The table below lists Debye temperature, maximum zone-centre phonon frequency without LO shift and volume per atom for 8 crystals of space group Pmm2. All values are calculated, using LDA in VASP.

| crystal | elastic Debye temperature (K) | max. phonon at Γ, no LO shift (cm⁻¹) | volume per atom (Å³) |
|---|---|---|---|
| BaSrTiSnO6 | 557 | 786.7 | 12.74 |
| LiInTeO | 191 | 453.2 | 20.06 |
| Al4AsP3 | 490 | 439.3 | 20.71 |
| MgZn2CdO4 | 360 | 571.5 | 12.37 |
| NiAg5Sn2 | 235 | 186.9 | 16.63 |
| TaNbN2 | 688 | 595.7 | 10.50 |
| Al6Sb2As3P | 357 | 408.6 | 24.03 |
| AlGaIn2Sb4 | 230 | 304.6 | 30.87 |

The Debye temperature ranges from 191 K for LiInTeO to 688 K for TaNbN2. Maximum zone-centre phonon frequency without LO shift and Debye temperature tend to go together. Where the maximum zone-centre phonon frequency without LO shift is higher, the Debye temperature is usually higher too. LiInTeO and NiAg5Sn2 go against this. LiInTeO has the higher maximum zone-centre phonon frequency without LO shift of the two (453.2 cm⁻¹ against 186.9 cm⁻¹), but its Debye temperature is lower: 191 K against 235 K.